The change in volume per atom and distance to the site's neighbours of point defects in crystals that contain tungsten from calculation

For 11 point defects in crystals that contain tungsten, the change in volume per atom and distance to the site's neighbours listed in the table are results of calculations carried out with MACE 0.3.16 at the MACE-MPA-0 level.

```
crystal   crystal structure                                            defect  change in volume (%)  mean distance to neighbours (Å)
NbWCN                  P3m1                                          11.1% Ti                  −0.5                            2.229
TaW2N3                 Amm2  6.67% C, −1.5% biaxial strain in the (100) plane                  −0.1                            2.161
Al5CoW2              P4/mmm                        Ga-doped, cell of 32 atoms                   0.1                            2.770
Ta3WMo2                Amm2                                          12.5% Ag                   0.4                            2.996
W                       bcc                                          6.25% Nb                   0.9                            2.766
WO3                  P4/ncc                        Hf-doped, cell of 32 atoms                   1.1                            2.051
WMoO6                  P4mm                         N-doped, cell of 32 atoms                   1.1                            1.762
WSiC2                P6_3mc                                          12.5% Ga                   1.3                            2.002
Li2WSnO6                 R3                        Hg-doped, cell of 40 atoms                   3.5                            2.193
WMoN2                 P-6m2                                          11.1% Sn                   8.0                            2.794
K2TiWO6                Amm2                        Cl-doped, cell of 30 atoms                   8.5                            2.693
```

NbWCN with 11.1% Ti has the smallest change in volume per atom in the table, −0.5 %, whereas that of Cl-doped K2TiWO6, 8.5 %, is the largest. Within this table, the distance to the site's neighbours and the change in volume per atom show no clear relation to each other.